## Formation energy and lattice parameter a of crystals of the CdI2 type

Values for formation energy and lattice parameter a of 9 crystals of the CdI2 type come from PBE+D3(BJ) calculations run in GPAW. The mean atomic mass needs no calculation, just the formula.

```
crystal  formation energy (eV/atom)  mean atomic mass (u)  a (Å)
MgI2                        -1.3924                  92.7  4.124
ZrTe2                       -0.8933                 115.5  3.866
CdI2                        -0.8788                 122.1  4.241
HfTe2                       -0.8215                 144.6  3.879
MoS2                        -0.7526                  53.4  3.173
TiTe2                       -0.7045                 101.0  3.690
PtO2                        -0.4268                  75.7  3.141
RhSe2                       -0.3756                  87.0  3.634
Al2Ga                        0.0090                  41.2  2.852
```

Crystals with a larger lattice parameter a mostly have a higher mean atomic mass too. MgI2 breaks the pattern relative to ZrTe2, with a larger lattice parameter a (4.124 Å vs 3.866 Å) but a lower mean atomic mass (92.7 u vs 115.5 u). At 4.241 Å, the lattice parameter a of CdI2 is the largest here. The lattice parameter a of Al2Ga, 2.852 Å, is the smallest.